Listed below are 10 point defects in crystals that contain gallium together with their distance to the site's neighbours, maximum gap near the Fermi level, change in volume per atom and substitution energy. These quantities were computed with LDA, and the calculations were run in VASP.

| crystal | crystal structure | defect | mean distance to neighbours (Å) | max. gap near the Fermi level (eV) | change in volume (%) | substitution energy (eV) |
|---|---|---|---|---|---|---|
| GaInN2 | P3m1 | Si-doped, cell of 36 atoms | 1.78 | 0.7 | -2.531 | -2.5 |
| ScGaIn4N6 | P3m1 | Ge-doped, cell of 36 atoms | 1.88 | 0.2 | -1.578 | -0.4 |
| GaAs | wurtzite | C-doped, cell of 36 atoms | 2.01 | 0.4 | -3.464 | 2.4 |
| GaIn3N4 | Pm | Mg-doped, cell of 32 atoms | 2.09 | 0.3 | 0.776 | 0.7 |
| MgGa2O4 | spinel | Bi-doped, cell of 28 atoms | 2.20 | 2.1 | 6.546 | 7.0 |
| AlGa2InO6 | R3 | Cd-doped, cell of 40 atoms | 2.23 | 2.7 | 0.321 | 3.2 |
| AlGa5AsP5 | Pm | Zn-doped, cell of 24 atoms | 2.33 | 1.1 | -0.398 | 0.8 |
| Al2GaP3 | P3m1 | Zn-doped, cell of 24 atoms | 2.33 | 1.2 | -0.326 | 1.1 |
| Al2Ga2SbP3 | R3m | As-doped, cell of 32 atoms | 2.41 | 0.3 | -1.587 | -1.1 |
| AlGa4As3P2 | R3m | Sb-doped, cell of 30 atoms | 2.55 | 0.6 | 1.667 | 0.7 |

As a rule, though with some deviations, the crystals whose substitution energy is higher are also those whose maximum gap near the Fermi level is larger. One deviation concerns Mg-doped GaIn3N4 and Si-doped GaInN2. The substitution energy is higher for Mg-doped GaIn3N4, at 0.7 eV against -2.5 eV, but the maximum gap near the Fermi level of Mg-doped GaIn3N4, 0.3 eV, is smaller than that of Si-doped GaInN2, 0.7 eV. Among the crystals in the table, 3 contain nitrogen. Their mean substitution energy is -0.7 eV, compared with 2.0 eV for the remainder. The values of the substitution energy span the interval between -2.5 eV, found for Si-doped GaInN2, and 7.0 eV, found for Bi-doped MgGa2O4. The defect energies apply to neutral defects and are referenced to atoms exchanged with the pure elements.